# Table of densities of states near the Fermi level for crystals that contain niobium

The densities of states near the Fermi level of 6 crystals that contain niobium were calculated with LDA, using GPAW with local orbitals, and are collected in the table. The geometries used here come from relaxations with rev-vdW-DF2. The mean atomic mass is not a calculated result. It follows from the formula.

```json
[
  {"crystal": "NbReTe4", "structure": "P3m1", "DOS within 0.2 eV of the Fermi level (states/eV per atom)": 0.793, "mean atomic mass (u)": 131.6},
  {"crystal": "NbMoTe4", "structure": "P-6m2", "DOS within 0.2 eV of the Fermi level (states/eV per atom)": 0.560, "mean atomic mass (u)": 116.5},
  {"crystal": "NbWTeSe3", "structure": "P3m1", "DOS within 0.2 eV of the Fermi level (states/eV per atom)": 0.508, "mean atomic mass (u)": 106.9},
  {"crystal": "NbFeSe4", "structure": "P-6m2", "DOS within 0.2 eV of the Fermi level (states/eV per atom)": 0.729, "mean atomic mass (u)": 77.4},
  {"crystal": "NbReS4", "structure": "P-6m2", "DOS within 0.2 eV of the Fermi level (states/eV per atom)": 0.719, "mean atomic mass (u)": 67.9},
  {"crystal": "NbVSe2S2", "structure": "P3m1", "DOS within 0.2 eV of the Fermi level (states/eV per atom)": 0.654, "mean atomic mass (u)": 61.0}
]
```

The highest density of states near the Fermi level belongs to NbReTe4 (0.793 states/eV per atom) and the lowest to NbWTeSe3 (0.508 states/eV per atom). The density of states near the Fermi level and the mean atomic mass appear unrelated for these crystals.